# Calculated mean nearest-neighbour distance, maximum zone-centre phonon frequency without LO shift and minimum optical phonon frequency of crystals of three elements

9 crystals of three elements listed. Their mean nearest-neighbour distance, maximum zone-centre phonon frequency without LO shift and minimum optical phonon frequency were calculated with PET-OMat-S, run in UPET.

| crystal | mean nearest-neighbour distance (Å) | max. phonon at Γ, no LO shift (cm⁻¹) | min. optical phonon at Γ (cm⁻¹) |
|---|---|---|---|
| Ca3SbAs (Pm-3m) | 2.98 | 303.13 | -60.65 |
| AlCuIr (Pmmm) | 2.52 | 391.30 | 83.49 |
| MnFe2Ni3 (P4/mmm) | 2.52 | 276.66 | 109.73 |
| K3BrCl2 (P-6m2) | 3.23 | 176.37 | 50.75 |
| MnPdSb (half-Heusler) | 2.69 | 186.64 | 155.31 |
| MnAlPd2 (Heusler) | 2.67 | 242.37 | 112.73 |
| AlGaCo2 (P4/mmm) | 2.48 | 348.08 | 183.57 |
| Hf3TiN2 (Cc) | 2.18 | 562.70 | 63.80 |
| ZnCd2Ge (F-43m) | 2.99 | 98.94 | 29.07 |

- Most crystals here follow one pattern. The higher the maximum zone-centre phonon frequency without LO shift, the smaller the mean nearest-neighbour distance. A few break it.
- Ca3SbAs and MnAlPd2 go against this. Maximum zone-centre phonon frequency without LO shift: 303.13 cm⁻¹ for Ca3SbAs, 242.37 cm⁻¹ for MnAlPd2. Mean nearest-neighbour distance: 2.98 Å for Ca3SbAs, 2.67 Å for MnAlPd2. So Ca3SbAs has the higher maximum zone-centre phonon frequency without LO shift but the larger mean nearest-neighbour distance.
- For mean nearest-neighbour distance, K3BrCl2 is at the top with 3.23 Å and Hf3TiN2 at the bottom with 2.18 Å.

A minus sign on a phonon frequency means the frequency is imaginary. In that case the structure is not stable in this form.